The following 9 films that contain titanium were calculated with HISS in the unnamed plane-wave code. The table gives their density of states near the Fermi level and work function. The calculations use geometries relaxed earlier with r2SCAN.

\begin{tabular}{lrrrr}
\hline
crystal & crystal structure & film & DOS within 0.2 eV of the Fermi level (states/eV per atom) & work function (eV) \\
\hline
TiAl5Ru6(010) & Cmmm & 6.3 Å & 0.329 & 4.82 \\
Ti3Sn(10-11) & P6\_3/mmc & 3.4 Å & 0.889 & 3.83 \\
TiAlCu2(110) & Heusler & 4.2 Å & 0.647 & 4.18 \\
Ti5AlSb2(101) & I4/mcm & 9.2 Å & 0.471 & 3.83 \\
Ti2TaBi(110) & P4/mmm & 12.3 Å & 0.424 & 4.28 \\
Zr3Ti3SiGe2(10-10) & P-62m & 18.2 Å & 0.459 & 3.47 \\
LaTiO3(100) & Pnma & 11.2 Å & 0.307 & 3.01 \\
TiRu2Si(110) & Heusler & 6.3 Å & 0.296 & 4.37 \\
Ti4CO(110) & I4\_1md & 9.9 Å & 0.419 & 3.24 \\
\hline
\end{tabular}

The data give no clear connection between work function and density of states near the Fermi level. Across the table, Ti3Sn(10-11) is at the top end of the density of states near the Fermi level range with 0.889 states/eV per atom, and TiRu2Si(110) is at the bottom end with 0.296 states/eV per atom.